Calculations with r2SCAN in GPAW gave the net spin moments per atom shown below for 12 crystals that contain copper. Structures: relaxed in advance with PBEsol, not with the method used for these values. The mean atomic mass is given for reference. It comes from the formula, not from the calculations.

```
crystal     structure  mean atomic mass (u)  net moment per atom (μB)
FeCu3      Cu3Au type                  61.6                      0.74
CuRu3      Cu3Au type                  91.7                      0.74
MnCu2SnS4       I-42m                  53.6                      0.62
Fe3Cu      Cu3Au type                  57.8                      2.00
Cu2SiO4      I4_1/amd                  31.3                      0.29
MnInCdCu         P4mm                  86.4                      0.90
CuMoF6            R-3                  34.2                      0.12
V2CuS4         spinel                  42.0                      0.43
CrCuS2            R3m                  44.9                      0.75
CrFeCoCu        F-43m                  57.6                      1.87
Fe6CuSn4         R-3m                  79.4                      1.30
CoCuF8             C2                  27.4                      0.40
```

The extremes of net spin moment per atom are 2.00 μB for Fe3Cu and 0.12 μB for CuMoF6. The mean atomic mass and the net spin moment per atom tend to rise together. Where the mean atomic mass is higher, the net spin moment per atom is mostly larger. The tendency does not hold for CuRu3 and CrFeCoCu. Although CuRu3 has the higher mean atomic mass, 91.7 u against 57.6 u, its net spin moment per atom of 0.74 μB is smaller than the 1.87 μB of CrFeCoCu. The comparison of MnInCdCu with Fe3Cu gives another exception. The values of mean atomic mass are 86.4 u for MnInCdCu and 57.8 u for Fe3Cu, and those of net spin moment per atom are 0.90 μB and 2.00 μB. The mean atomic mass of MnInCdCu is thus higher, while its net spin moment per atom is smaller. Mean net spin moment per atom: 1.48 μB for the 4 crystals that contain iron, 0.53 μB for the rest.